### Table of calculated outward shift of the neighbours and defect formation energy: point defects in crystals that contain arsenic

Listed below are 14 point defects in crystals that contain arsenic together with their outward shift of the neighbours and defect formation energy. Each value comes from a calculation with PET-OMat-S+D3(BJ) in UPET.

```
crystal       crystal structure                                             defect  mean outward shift of neighbours (Å)  defect formation energy (eV)
Al4Ga2As3P3                  Pm         Al vacancy (site 1 of 4), cell of 23 atoms                                  -0.2                         4.281
Al5In2As7                 I-4m2  Al-on-As antisite (site 4 of 4), cell of 28 atoms                                   0.1                         3.515
Al4In3As7                   R3m         As vacancy (site 4 of 7), cell of 41 atoms                                  -0.2                         3.250
AlAs                zinc blende                Al-on-As antisite, cell of 54 atoms                                   0.1                         2.887
Al3In3Sb4As2               P3m1         Al vacancy (site 2 of 3), cell of 47 atoms                                  -0.2                         2.427
Ga5As3P2                   Imm2                 Ga-on-P antisite, cell of 30 atoms                                   0.1                         2.281
In4AsP3                   P-43m                        P vacancy, cell of 31 atoms                                  -0.3                         2.142
GaInAsP                    P3m1                Ga-on-As antisite, cell of 36 atoms                                   0.0                         1.872
Ga5SbAs4                     Cm  As-on-Ga antisite (site 5 of 5), cell of 30 atoms                                   0.1                         1.797
GaInAs2                    P3m1  As-on-In antisite (site 2 of 2), cell of 32 atoms                                   0.0                         1.367
As2Te3                     C2/m         Te vacancy (site 2 of 3), cell of 29 atoms                                   0.1                         1.355
CdAs2                    I4_122                As-on-Cd antisite, cell of 24 atoms                                   0.0                         1.303
Al4Sb3As                  P-43m                As-on-Sb antisite, cell of 32 atoms                                  -0.2                        -0.622
Ga3SbAsP                   Imm2                 P-on-Sb antisite, cell of 30 atoms                                  -0.2                        -0.734
```

In this table, the defect formation energy and the outward shift of the neighbours show no clear relation to each other. Splitting the table by whether the crystals contain antimony gives 4 crystals with a mean defect formation energy of 0.717 eV, and a mean of 2.425 eV for the rest. The highest defect formation energy in the table belongs to the Al vacancy in Al4Ga2As3P3 (4.281 eV), and the lowest belongs to the P-on-Sb antisite in Ga3SbAsP (-0.734 eV). Each defect is neutral, and the pure elements serve as the source and sink for the atoms exchanged.